Crystals of space group P4/nmm that contain oxygen: band gaps

7 crystals of space group P4/nmm that contain oxygen were calculated with r2SCAN in the unnamed code. The table gives their band gaps. Unlike the other columns, mean atomic mass follows directly from the formula.

| crystal | mean atomic mass (u) | band gap (eV) |
|---|---|---|
| ScOF | 27 | 4.9 |
| CaO | 28 | 4.1 |
| LaOF | 58 | 5.0 |
| LaBeAsO | 60 | 1.3 |
| TlO2 | 79 | 0.0 |
| LaRuAsO | 83 | 0.0 |
| Bi2S2O | 100 | 1.2 |

A higher mean atomic mass tends to go with a smaller band gap in this set. The trend breaks for Bi2S2O and TlO2. Although the mean atomic mass of Bi2S2O is higher, at 100 u against 79 u, its band gap of 1.2 eV is larger than the 0.0 eV of TlO2.